### Results for crystals that contain aluminium: mean nearest-neighbour distance, formation energy, minimum direct gap and density

The following table contains calculated values of the mean nearest-neighbour distance, formation energy, minimum direct gap and density for 13 crystals that contain aluminium. The calculations were performed in GPAW 26.7.0 with PW91.

```
crystal     structure  mean nearest-neighbour distance (Å)  formation energy (eV/atom)  minimum direct gap (eV)  density (g/cm³)
Lu2ScAlO6      P4/mmm                                 2.04                     -3.0235                      3.0              7.6
La2ScAlO6      P4/mmm                                 2.09                     -3.3603                      3.1              6.1
CdAl2O4        spinel                                 1.98                     -2.4696                      2.7              5.1
YScAlN3          P3m1                                 2.23                     -1.5023                      1.6              4.9
AlGaSe3            Cm                                 2.47                     -0.6442                      0.8              4.8
SrTiAl2O6         R32                                 1.92                     -2.8258                      1.9              4.6
GaAlN2          P-4m2                                 1.93                     -0.9138                      2.6              4.6
Al2Ga4As5P         Cm                                 2.46                     -0.4221                      0.7              4.4
YAlO3            P3m1                                 1.96                     -3.0653                      2.9              4.3
GaAlAs2         P-4m2                                 2.48                     -0.4380                      0.8              4.3
Al3As2N         I-4m2                                 2.23                     -0.5200                      0.2              3.7
AlGaS3             Cm                                 2.32                     -0.8266                      1.2              3.3
Al3As2P         I-4m2                                 2.44                     -0.5739                      1.9              3.2
```

- In general, crystals with a larger mean nearest-neighbour distance also have a higher formation energy, although the relation is not strict.
- The tendency is not followed by La2ScAlO6 and GaAlN2. Here La2ScAlO6 has the larger mean nearest-neighbour distance, 2.09 Å compared with 1.93 Å, while its formation energy of -3.3603 eV/atom is lower than the value of -0.9138 eV/atom for GaAlN2.
- Another case of this kind is found in AlGaSe3 and Al3As2N. The mean nearest-neighbour distance of AlGaSe3, 2.47 Å, is larger than that of Al3As2N, 2.23 Å. Nevertheless, the formation energy of AlGaSe3 (-0.6442 eV/atom) is lower than that of Al3As2N (-0.5200 eV/atom).
- The mean nearest-neighbour distance is nearly the same for SrTiAl2O6 and GaAlN2 (1.92 Å and 1.93 Å), but their formation energies differ clearly, at -2.8258 eV/atom and -0.9138 eV/atom.
- The largest mean nearest-neighbour distance in the table belongs to GaAlAs2 (2.48 Å). The smallest belongs to SrTiAl2O6 (1.92 Å).